**Band gaps of crystals of space group R-3m that contain sulfur**

The table lists band gaps for 6 crystals of space group R-3m that contain sulfur, calculated with PBE in GPAW. Geometries come from a prior relaxation with PBEsol. The mean atomic mass requires no calculation, only the formula.

| crystal | band gap (eV) | mean atomic mass (u) |
|---|---|---|
| Co3PtSiS2 | 0.00 | 66 |
| AgBiS2 | 1.09 | 95 |
| PbSnS2 | 0.00 | 98 |
| CdSnS2 | 0.23 | 74 |
| InCo3SnS2 | 0.16 | 68 |
| Pd3Bi2S2 | 0.00 | 114 |

Here the mean atomic mass says little about the band gap.